Using Quantum ESPRESSO 7.5 with PBE, the density, band gap and mean nearest-neighbour distance were calculated for 8 crystals that contain cadmium, and the table below presents them side by side.

```
crystal,structure,density (g/cm³),band gap (eV),mean nearest-neighbour distance (Å)
CdHF,half-Heusler,5.63,2.15,2.33
Cd6TeSe2S3,P3m1,5.05,0.00,2.62
Zn3Cd3Se2S4,P3m1,4.69,0.67,2.45
Cd2BiAsTe6,P31m,6.50,0.00,2.89
MgCd2SnO4,Amm2,5.74,0.86,2.07
CdHg5Se6,Pm,7.19,0.00,2.70
HgCdTe2,P-6m2,6.56,0.00,2.83
Cd6PbS7,R3m,4.79,1.07,2.59
```

Although Cd6TeSe2S3 and Cd6PbS7 hardly differ in mean nearest-neighbour distance (2.62 Å and 2.59 Å), they are clearly apart in band gap, the values being 0.00 eV for Cd6TeSe2S3 and 1.07 eV for Cd6PbS7. If we order the crystals by mean nearest-neighbour distance, we see that those with a larger mean nearest-neighbour distance mostly have a smaller band gap, though not in every case. Compare CdHF with MgCd2SnO4: CdHF has the larger mean nearest-neighbour distance, 2.33 Å against 2.07 Å, while its band gap of 2.15 eV is larger than the 0.86 eV of MgCd2SnO4. Grouping the table in two, the 3 crystals that contain tellurium reach a mean band gap of 0.00 eV, and the other crystals one of 0.95 eV.

It should be kept in mind that such calculations say nothing about whether every one of these crystals can be made. Some of them are known only on paper.